Listed below are 10 films that contain cadmium, each with its band gap, electron affinity and ionisation energy as calculated with PBE+D3(BJ) in SIESTA. Before these calculations, the structures were relaxed with another method, PBEsol.

\begin{tabular}{lrrrrr}
\hline
crystal & crystal structure & film & band gap (eV) & electron affinity (eV) & ionisation energy (eV) \\
\hline
MgCdSe2(110) & I-42d & 10.6 Å & 2.2 & 3.8 & 6.0 \\
Be2CdHgS4(11-20) & P3m1 & 3.7 Å & 2.7 & 3.3 & 6.0 \\
CdO(10-10) & wurtzite & 6.3 Å & 0.7 & 5.2 & 5.9 \\
MgZn2CdO4(010) & Cm & 6.6 Å & 1.6 & 4.2 & 5.8 \\
CdSe(10-10) & wurtzite & 11.2 Å & 1.4 & 4.3 & 5.7 \\
MgCd4Se5(100) & I-4m2 & 4.3 Å & 2.3 & 3.4 & 5.7 \\
ZnCdHg4Se6(010) & Cm & 12.8 Å & 0.8 & 4.7 & 5.5 \\
Cd2AsBr(11-20) & P3m1 & 6.7 Å & 1.3 & 3.9 & 5.2 \\
HgCdTe2(11-20) & P3m1 & 6.9 Å & 1.8 & 3.4 & 5.2 \\
CdHg4Te4Se(11-20) & R3m & 6.8 Å & 1.2 & 3.7 & 4.9 \\
\hline
\end{tabular}

Where the electron affinity is larger, the band gap is usually smaller. One exception is MgZn2CdO4(010): its electron affinity is larger than that of CdHg4Te4Se(11-20) (4.2 eV against 3.7 eV), yet its band gap, 1.6 eV, is larger than that of CdHg4Te4Se(11-20), 1.2 eV. With 5.2 eV, CdO(10-10) has the largest electron affinity in the table, and Be2CdHgS4(11-20) has the smallest, at 3.3 eV.